## Results table: surface energy and mean nearest-neighbour distance of films with (100) faces

Below are 14 films with (100) faces with their surface energy and mean nearest-neighbour distance, as calculated using UPET with PET-OMAD-S.

```
crystal,crystal structure,film,surface energy (J/m²),mean nearest-neighbour distance (Å)
W3Mo2(100),C2/m,3.5 Å,3.49,2.4948
PdIr2(100),I4/mmm,4.1 Å,2.74,2.5608
RuWO4(100),Cmmm,10.2 Å,1.64,1.9163
PdPtSi2(100),Pmn2_1,5.3 Å,1.60,2.3903
Ti2SeS(100),Imm2,10.0 Å,1.51,2.4549
AlCu(100),C2/m,18.7 Å,1.44,2.4459
Cu2AgAuSn2(100),I4mm,8.2 Å,0.93,2.6235
BaPtSi3(100),I4mm,6.6 Å,0.90,2.6015
In5P3N2(100),Imm2,5.8 Å,0.80,2.2758
Al2In3P5(100),I-4m2,8.1 Å,0.79,2.4331
Al6Sb2AsP3(100),C2,6.1 Å,0.74,2.4007
La4S3N2(100),Pnnm,10.2 Å,0.63,2.5434
LiC(100),Immm,7.3 Å,0.55,1.7038
AlGaInSb3(100),Imm2,6.6 Å,0.52,2.6862
```

Surface energy ranges from 0.52 J/m² for AlGaInSb3(100) up to 3.49 J/m² for W3Mo2(100). Mean nearest-neighbour distance and surface energy do not appear to be related in any clear way here. PdIr2(100) and La4S3N2(100) have nearly the same mean nearest-neighbour distance (2.5608 Å and 2.5434 Å) but clearly different surface energies (2.74 J/m² and 0.63 J/m²). Splitting the table, the 3 crystals that contain indium average 0.70 J/m² in surface energy, while the remaining ones average 1.47 J/m².